The table below lists the formation energy, mean nearest-neighbour distance and effective hole mass of 13 crystals of three elements. I calculate all values with r2SCAN in VASP 6.6.1.

```json
[
  {"crystal": "KAgCl2", "structure": "P-3m1", "formation energy (eV/atom)": -1.3732, "mean nearest-neighbour distance (Å)": 2.88, "hole mass (mₑ)": 1.621},
  {"crystal": "HfSn3O8", "structure": "I-42m", "formation energy (eV/atom)": -2.2712, "mean nearest-neighbour distance (Å)": 2.02, "hole mass (mₑ)": 1.594},
  {"crystal": "ScNbO4", "structure": "P-4m2", "formation energy (eV/atom)": -3.2715, "mean nearest-neighbour distance (Å)": 2.01, "hole mass (mₑ)": 1.297},
  {"crystal": "ScInN2", "structure": "Pmn2_1", "formation energy (eV/atom)": -0.9932, "mean nearest-neighbour distance (Å)": 2.12, "hole mass (mₑ)": 1.082},
  {"crystal": "GaBiO3", "structure": "Cm", "formation energy (eV/atom)": -1.7026, "mean nearest-neighbour distance (Å)": 1.96, "hole mass (mₑ)": 0.962},
  {"crystal": "LaTeF", "structure": "P6_3mc", "formation energy (eV/atom)": -2.8915, "mean nearest-neighbour distance (Å)": 2.76, "hole mass (mₑ)": 0.912},
  {"crystal": "ZnMoN2", "structure": "P6_3/mmc", "formation energy (eV/atom)": -0.4482, "mean nearest-neighbour distance (Å)": 2.13, "hole mass (mₑ)": 0.796},
  {"crystal": "NaInSe2", "structure": "I-42d", "formation energy (eV/atom)": -1.0034, "mean nearest-neighbour distance (Å)": 2.67, "hole mass (mₑ)": 0.571},
  {"crystal": "YAgSe2", "structure": "P2_12_12_1", "formation energy (eV/atom)": -1.4354, "mean nearest-neighbour distance (Å)": 2.75, "hole mass (mₑ)": 0.562},
  {"crystal": "LiInSe2", "structure": "I-42d", "formation energy (eV/atom)": -1.0503, "mean nearest-neighbour distance (Å)": 2.57, "hole mass (mₑ)": 0.489},
  {"crystal": "Al5AsP4", "structure": "Cm", "formation energy (eV/atom)": -0.7221, "mean nearest-neighbour distance (Å)": 2.38, "hole mass (mₑ)": 0.384},
  {"crystal": "NaMgBi", "structure": "P4/nmm", "formation energy (eV/atom)": -0.5343, "mean nearest-neighbour distance (Å)": 3.05, "hole mass (mₑ)": 0.333},
  {"crystal": "Si4GeSn", "structure": "Imm2", "formation energy (eV/atom)": 0.0663, "mean nearest-neighbour distance (Å)": 2.40, "hole mass (mₑ)": 0.177}
]
```

The effective hole mass ranges from 0.177 mₑ for Si4GeSn up to 1.621 mₑ for KAgCl2. The effective hole mass and the formation energy mostly run against each other. A larger effective hole mass usually comes with a lower formation energy. KAgCl2 and LaTeF go against this: KAgCl2 has the larger effective hole mass (1.621 mₑ against 0.912 mₑ), yet its formation energy is higher, −1.3732 eV/atom against −2.8915 eV/atom. The mean effective hole mass is 1.284 mₑ among the crystals that contain oxygen (there are 3) and 0.693 mₑ among the others.